Table of density of states near the Fermi level, work function and mean nearest-neighbour distance for films that contain tungsten

Each row gives density of states near the Fermi level, work function and mean nearest-neighbour distance for one of 14 films that contain tungsten. The numbers were calculated with r2SCAN, using the unnamed code.

| crystal | crystal structure | film | DOS within 0.2 eV of the Fermi level (states/eV per atom) | work function (eV) | mean nearest-neighbour distance (Å) |
|---|---|---|---|---|---|
| TiWO4(100) | Pmma | 7.9 Å | 0.163 | 4.540 | 1.86 |
| WP2(010) | C2/m | 9.4 Å | 0.405 | 4.901 | 2.38 |
| Zr3W2MoC6(11-20) | – | 9 Å, Mo at the surface | 0.503 | 3.666 | 2.14 |
| W3PC2(11-20) | – | 9 Å, P at the surface | 0.518 | 5.114 | 2.10 |
| TiAl2W3C2(11-20) | P3m1 | 7.5 Å | 0.562 | 3.962 | 2.21 |
| Al5W(10-10) | P6_322 | 4.3 Å | 0.615 | 4.579 | 2.61 |
| W4Mo(0001) | R-3m | 4.5 Å | 0.618 | 3.953 | 2.48 |
| NbW8(100) | I4/mmm | 9.5 Å | 0.660 | 4.352 | 2.65 |
| Zr3RuW2Si3(010) | – | 12 Å, Si at the surface | 0.687 | 3.907 | 2.59 |
| Ta10CuRuW8(110) | – | 9 Å, Cu at the surface | 0.731 | 4.826 | 2.70 |
| W2Mo5(001) | – | 10 Å, Mo at the surface | 0.821 | 3.792 | 2.62 |
| WMoN(110) | Imma | 4.5 Å | 0.851 | 4.158 | 1.98 |
| Pt3W(100) | I4/mmm | 5.9 Å | 0.928 | 5.331 | 2.68 |
| TiW7(010) | Cmmm | 6.7 Å | 0.969 | 4.869 | 2.69 |

The density of states near the Fermi level tends to follow the mean nearest-neighbour distance. Higher values of one mostly come with higher values of the other. An example against the trend: Al5W(10-10) has a mean nearest-neighbour distance of 2.61 Å, WMoN(110) one of 1.98 Å. The density of states near the Fermi level of Al5W(10-10) is 0.615 states/eV per atom, which is lower than 0.851 states/eV per atom for WMoN(110). The density of states near the Fermi level ranges from 0.163 states/eV per atom for TiWO4(100) to 0.969 states/eV per atom for TiW7(010).